**Band gap and mean nearest-neighbour distance of crystals of four elements**

Listed: band gap and mean nearest-neighbour distance of 8 crystals of four elements, computed with rev-vdW-DF2 in VASP 6.6.1.

\begin{tabular}{lrr}
\hline
crystal & band gap (eV) & mean nearest-neighbour distance (Å) \\
\hline
GaIn3Te2S2 (P3m1) & 0.21 & 2.6553 \\
MgPbSeS (Amm2) & 0.31 & 2.6885 \\
Rb2CdCl2F2 (P4/mmm) & 3.21 & 2.5815 \\
Ti3WSe7S (P3m1) & 0.00 & 2.5400 \\
In2Ge2Te4S (R3m) & 0.00 & 2.8369 \\
Hf2Si3GeC4 (R3m) & 0.00 & 2.0062 \\
GaSbTeSe2 (P3m1) & 0.00 & 2.7976 \\
CuBiNCl (R3m) & 0.32 & 2.3713 \\
\hline
\end{tabular}

No consistent trend links the band gap to the mean nearest-neighbour distance across these crystals.